The ionisation energy and minimum direct gap of 7 films with (111) faces that contain tin were obtained from r2SCAN calculations performed with VASP 6.6.1 and are collected in the table.

```
crystal        crystal structure              film  ionisation energy (eV)  minimum direct gap (eV)
Sn(111)                  diamond  11.3 Å, H-capped                    4.70                     0.31
Cs2SnI6(111)               Fm-3m             6.7 Å                    5.98                     0.98
Mg2Sn(111)          antifluorite             7.8 Å                    3.58                     1.60
Rb2SnBr6(111)              Fm-3m            18.4 Å                    6.63                     1.83
Cs2SnBr6(111)              Fm-3m            18.7 Å                    6.55                     1.95
Rb2SnCl6(111)              Fm-3m            17.5 Å                    7.21                     3.18
Cs2SnCl6(111)              Fm-3m             6.0 Å                    7.12                     3.53
```

Among the crystals listed, the ionisation energy is highest for Rb2SnCl6(111), at 7.21 eV, and lowest for Mg2Sn(111), at 3.58 eV. The ionisation energy and the minimum direct gap are found to rise together in most cases. Not every pair fits. For Sn(111) the ionisation energy is 4.70 eV and the minimum direct gap is 0.31 eV. For Mg2Sn(111) they are 3.58 eV and 1.60 eV. The minimum direct gap of Sn(111) is smaller, although its ionisation energy is higher.